Below: maximum gap near the Fermi level and distance to the site's neighbours for 12 gallium-doped crystals, as calculated with r2SCAN in the unnamed plane-wave code.

| crystal | crystal structure | defect | max. gap near the Fermi level (eV) | mean distance to neighbours (Å) |
|---|---|---|---|---|
| Al2TeC | R3m | Ga-doped, cell of 64 atoms | 0.4 | 1.9562 |
| Si3Ge3N8 | Imm2 | Ga-doped, cell of 28 atoms | 2.6 | 2.0104 |
| InCuO2 | R-3m | Ga-doped, cell of 28 atoms | 0.7 | 2.0172 |
| ZnWO4 | P2/c | Ga-doped, cell of 24 atoms | 3.3 | 2.0204 |
| BaSnO3 | cubic perovskite | Ga-doped, cell of 40 atoms | 1.7 | 2.0380 |
| MgGeP2 | I-42d | Ga-doped, cell of 40 atoms | 1.7 | 2.3565 |
| ZnCdSeS | R3m | Ga-doped, cell of 32 atoms | 0.7 | 2.4738 |
| HfSn3SeS7 | R3m | Ga-doped, cell of 48 atoms | 0.9 | 2.5204 |
| Al3In3Sb5As | Pmm2 | Ga-doped, cell of 24 atoms | 0.7 | 2.5968 |
| Al6InSb7 | R3m | Ga-doped, cell of 56 atoms | 1.2 | 2.6473 |
| MgZn6Te7 | R3m | Ga-doped, cell of 42 atoms | 1.3 | 2.7713 |
| CdTe | wurtzite | Ga-doped, cell of 36 atoms | 0.9 | 2.7980 |

No clear tendency linked the maximum gap near the Fermi level to the distance to the site's neighbours among these crystals.